### Point defects in crystals that contain zirconium: density of states near the Fermi level and maximum shift of a host atom

The table below covers 14 point defects in crystals that contain zirconium and gives the density of states near the Fermi level and maximum shift of a host atom of each. PBE+D3(BJ) calculations in VASP 6.6.1 supply every value.

\begin{tabular}{lrrrr}
\hline
crystal & crystal structure & defect & DOS within 0.4 eV of the Fermi level (states/eV per atom) & max. shift of a host atom (Å) \\
\hline
ZrBr3 & P6\_3/mcm & B interstitial, cell of 25 atoms & 0.26 & 1.05 \\
ZrTe2 & CdI2 type & Zr vacancy, cell of 26 atoms & 0.37 & 1.04 \\
ZrSe3 & P2\_1/m & Se interstitial, cell of 33 atoms & 0.17 & 0.88 \\
ZrMoS4 & Pmma & Zr vacancy, cell of 23 atoms & 0.58 & 0.60 \\
ZrHfTe2Se2 & P2/m & Zr vacancy, cell of 23 atoms & 0.37 & 0.37 \\
ZrSnSe2S2 & Pm & Se vacancy (next to 2 Sn and 1 Zr), cell of 23 atoms & 0.16 & 0.30 \\
Zr2Pt3Se7S3 & P3m1 & Zr vacancy (next to 6 Se), cell of 44 atoms & 0.32 & 0.28 \\
ZrSeS & P6\_3mc & Se-on-Zr antisite, cell of 24 atoms & 0.23 & 0.21 \\
ZrTiSe4 & P2/m & Zr interstitial, +2.4\% biaxial strain in the (100) plane, cell of 25 atoms & 0.47 & 0.17 \\
ZrMoTeS3 & P3m1 & Mo-on-Zr antisite (site 2 of 2), cell of 36 atoms & 0.30 & 0.15 \\
ZrWMo2S8 & Pmm2 & S-on-Mo antisite (site 2 of 2), cell of 24 atoms & 0.42 & 0.08 \\
ZrHf2TeS5 & P3m1 & Te vacancy, cell of 35 atoms & 0.26 & 0.07 \\
ZrHfNbS6 & P3m1 & Nb-on-Hf antisite, cell of 36 atoms & 0.35 & 0.04 \\
ZrHfTe2S2 & Pm & Zr-on-Hf antisite (site 2 of 2), cell of 24 atoms & 0.22 & 0.04 \\
\hline
\end{tabular}

The Se vacancy in ZrSnSe2S2 shows the lowest density of states near the Fermi level (0.16 states/eV per atom), while the Zr vacancy in ZrMoS4 shows the highest (0.58 states/eV per atom). The density of states near the Fermi level and the maximum shift of a host atom show no clear relation in this table. Averaged over the 3 crystals that contain molybdenum, the density of states near the Fermi level comes to 0.43 states/eV per atom. The other crystals give a mean of 0.29 states/eV per atom.